## Calculated lattice parameter c and band gap of crystals of space group P2/m that contain copper

The values in the table below are the lattice parameter c and band gap of 6 crystals of space group P2/m that contain copper, calculated with LDA using VASP.

| crystal | c (Å) | band gap (eV) |
|---|---|---|
| ScInCu2O4 | 5.95 | 1.5 |
| CuSbCl4 | 6.16 | 0.8 |
| CuSbBr4 | 6.60 | 0.7 |
| CuSbI4 | 7.18 | 0.4 |
| Al5Cu | 6.65 | 0.0 |
| Ni2Cu5Pt3 | 7.38 | 0.0 |

Of all the crystals in the table, Ni2Cu5Pt3 has the largest lattice parameter c, at 7.38 Å, while ScInCu2O4 has the smallest, at 5.95 Å. The lattice parameter c and the band gap broadly run against each other here, so that a larger lattice parameter c usually comes with a smaller band gap.

An example that does not follow the pattern is CuSbI4, whose lattice parameter c of 7.18 Å exceeds the 6.65 Å of Al5Cu, while the band gap of CuSbI4 (0.4 eV) is larger than that of Al5Cu (0.0 eV). A similar lattice parameter c does not guarantee a similar band gap: CuSbBr4 and Al5Cu have lattice parameters c of 6.60 Å and 6.65 Å but band gaps of 0.7 eV and 0.0 eV. Take CuSbCl4 6.16 Å, CuSbBr4 6.60 Å, CuSbI4 7.18 Å, where one element moves down its group and the rest stay the same. The lattice parameter c goes up at every step. Band gaps calculated with LDA are usually smaller than the measured ones.